## Values of volume per atom, shear modulus, elastic constant C12 and Poisson's ratio for crystals of space group P4/nmm

Below are 12 crystals of space group P4/nmm. Their volume per atom, shear modulus, elastic constant C12 and Poisson's ratio come from calculations with LDA, run in GPAW 26.7.0.

| crystal | volume per atom (Å³) | shear modulus (GPa) | C12 (GPa) | Poisson's ratio |
|---|---|---|---|---|
| CaZnSbF | 18.529 | 12.2 | 26 | 0.41 |
| PbClF | 18.896 | 23.6 | 53 | 0.34 |
| BaClF | 21.735 | 22.3 | 32 | 0.32 |
| CaAgTeF | 19.190 | 29.5 | 47 | 0.31 |
| NaCuSe | 17.584 | 24.4 | 19 | 0.30 |
| SrClF | 18.352 | 30.6 | 36 | 0.29 |
| NaCuS | 15.636 | 31.3 | 25 | 0.28 |
| CaClF | 15.843 | 35.9 | 43 | 0.28 |
| CsLiSe | 26.559 | 14.5 | 12 | 0.26 |
| NaLiSe | 18.792 | 22.4 | 9 | 0.24 |
| TiSiSe | 15.370 | 98.2 | 91 | 0.21 |
| LiZrSiP | 14.972 | 91.3 | 73 | 0.18 |

The volume per atom is largest for CsLiSe (26.559 Å³) and smallest for LiZrSiP (14.972 Å³). Sorting the rows by shear modulus reveals a pattern. Crystals whose shear modulus is higher tend to have a volume per atom that is smaller, though not in every case. CaAgTeF and CaZnSbF go against this tendency. CaAgTeF has the higher shear modulus of the two (29.5 GPa and 12.2 GPa), but its volume per atom of 19.190 Å³ is larger than that of CaZnSbF, which is 18.529 Å³.